The table lists density of states near the Fermi level and energy above the bulk for 10 sheets that contain phosphorus. All values were calculated with PBE+D3(BJ) in VASP.

```
crystal	form	DOS within 0.2 eV of the Fermi level (states/eV per atom)	energy above the bulk (J/m²)
WPI	2 layers	0.5	1.4
Ge2P2Te	single layer	0.4	0.6
ScNbPTe2	3 layers	0.7	0.6
TiGePTe2	3 layers	0.4	0.6
Fe2PBr	3 layers	0.6	0.6
Ni3P3TeCl3	2 layers	0.6	0.5
TaPC2	single layer	0.3	0.5
InPN2	3 layers	0.2	0.4
TaPbPCl	2 layers	0.4	0.4
Hg2PBr	3 layers	0.1	0.3
```

Of all crystals in the table, ScNbPTe2 has the highest density of states near the Fermi level, with 0.7 states/eV per atom. Hg2PBr has the lowest, with 0.1 states/eV per atom. Sorting by energy above the bulk gives a rough picture of the density of states near the Fermi level. Crystals with a higher energy above the bulk mostly also have a higher density of states near the Fermi level. Ge2P2Te and Ni3P3TeCl3 are an example of an exception. Although the energy above the bulk of Ge2P2Te is higher, at 0.6 J/m² against 0.5 J/m², its density of states near the Fermi level is lower, at 0.4 states/eV per atom against 0.6 states/eV per atom. The 4 crystals that contain tellurium have a mean density of states near the Fermi level of 0.5 states/eV per atom. The other crystals have a mean density of states near the Fermi level of 0.3 states/eV per atom.